### Elastic constant C33, maximum zone-centre phonon frequency without LO shift and elastic constant C12 of crystals of space group I4mm from calculation

Listed below are 13 crystals of space group I4mm with their elastic constant C33, maximum zone-centre phonon frequency without LO shift and elastic constant C12, all calculated with PET-OMAD-S in UPET 0.3.1.

```
crystal	C33 (GPa)	max. phonon at Γ, no LO shift (cm⁻¹)	C12 (GPa)
HfTaNbC3	599	649.1	228
ZrHf2C2N	529	614.9	171
NbW3Si7Ge	458	396.0	56
PtMoSi	312	327.0	309
Ti3TaGe2	275	347.8	144
YScInN3	266	581.8	74
GaCuRu	232	230.8	175
LaIrSi3	217	383.1	97
La2Sc2SiSn	123	247.4	3
BaGa3Pt	114	185.9	32
SrMg2ZnIn	57	228.8	37
Cs2PbI5Br	14	132.6	14
Cs2GeI5Br	13	179.6	6
```

Values of elastic constant C12 range from 3 GPa for La2Sc2SiSn up to 309 GPa for PtMoSi. Crystals with a higher elastic constant C33 mostly have a higher elastic constant C12 as well, though not without exceptions. For NbW3Si7Ge (elastic constant C33 458 GPa, elastic constant C12 56 GPa) and GaCuRu (elastic constant C33 232 GPa, elastic constant C12 175 GPa), the tendency fails: the higher elastic constant C33 belongs to NbW3Si7Ge, yet its elastic constant C12 is lower.